## The substitution energy and density of states near the Fermi level of cadmium-doped crystals that contain silicon

The table lists the substitution energy and density of states near the Fermi level of 7 cadmium-doped crystals that contain silicon, all calculated with r2SCAN in VASP.

```
crystal   crystal structure                      defect  substitution energy (eV)  DOS within 0.4 eV of the Fermi level (states/eV per atom)
CaSi2                  R-3m  Cd-doped, cell of 24 atoms                       2.3                                                       0.17
WSi2                 I4/mmm  Cd-doped, cell of 48 atoms                       5.3                                                       0.19
PtSi                   Pnma  Cd-doped, cell of 32 atoms                       0.3                                                       0.22
Pd2Si                  Pnma  Cd-doped, cell of 24 atoms                       2.6                                                       0.23
Sc2AlSi2             P4/mbm  Cd-doped, cell of 30 atoms                       0.4                                                       0.33
TiSi                   Pnma  Cd-doped, cell of 32 atoms                       2.7                                                       0.45
Ta2Si                I4/mcm  Cd-doped, cell of 24 atoms                       2.5                                                       0.52
```

Of all entries, Cd-doped WSi2 shows the highest substitution energy (5.3 eV), while Cd-doped PtSi shows the lowest (0.3 eV). We find no clear connection between the substitution energy and the density of states near the Fermi level among these crystals. All defects here are neutral. Their energies assume that atoms are exchanged with the pure elements.